This table covers 6 films with (001) faces. It shows density of states near the Fermi level and work function. Each value is a PBE result from GPAW. Before these calculations, the crystal structures had been relaxed with another method, PBEsol.

| crystal | crystal structure | film | DOS within 0.2 eV of the Fermi level (states/eV per atom) | work function (eV) |
|---|---|---|---|---|
| W2MoSi6(001) | Fmmm | 13.6 Å | 0.41 | 4.3 |
| HfN(001) | rock salt | 9.0 Å | 0.44 | 2.2 |
| ZnPt(001) | P2_13 | 9.7 Å | 0.37 | 4.9 |
| SiP2(001) | Pa-3 | 11.4 Å | 0.10 | 5.0 |
| MoSi2(001) | I4/mmm | 15.6 Å | 0.25 | 4.5 |
| Ta2WSi6(001) | C222 | 19.6 Å | 0.49 | 4.0 |

Look at work function and density of states near the Fermi level side by side. A larger work function usually comes with a lower density of states near the Fermi level. Not every crystal fits. ZnPt(001) has a larger work function than MoSi2(001) (4.9 eV against 4.5 eV), but a higher density of states near the Fermi level (0.37 states/eV per atom against 0.25 states/eV per atom). Compare the two ends. Ta2WSi6(001) shows the highest density of states near the Fermi level, 0.49 states/eV per atom. SiP2(001) shows the lowest density of states near the Fermi level, 0.10 states/eV per atom.